The table lists the density of states near the Fermi level and maximum atomic spin moment of 6 point defects in crystals that contain cobalt, calculated with HSEsol in the unnamed plane-wave code. Structures: relaxed with r2SCAN before the calculations reported here.

```
crystal      crystal structure                                      defect  DOS within 0.4 eV of the Fermi level (states/eV per atom)  max. spin moment of an atom (μB)
TaAlCo2                Heusler  close pair of Ir dopants, cell of 32 atoms                                                       0.15                               1.5
MnCo2Si                Heusler                  Sb-doped, cell of 32 atoms                                                       0.25                               3.5
In2CoAu2                  P3m1                  Li-doped, cell of 30 atoms                                                       0.25                               2.0
Al6Co3NiRu2               Pmmm                  Ga-doped, cell of 24 atoms                                                       0.26                               1.2
Co                         fcc                  In-doped, cell of 27 atoms                                                       0.36                               2.0
AlFeCo2                Heusler                  Ga-doped, cell of 32 atoms                                                       0.42                               3.2
```

Here the density of states near the Fermi level does not follow the maximum atomic spin moment in any clear pattern. The largest maximum atomic spin moment belongs to Sb-doped MnCo2Si, at 3.5 μB, and the smallest maximum atomic spin moment to Ga-doped Al6Co3NiRu2, at 1.2 μB.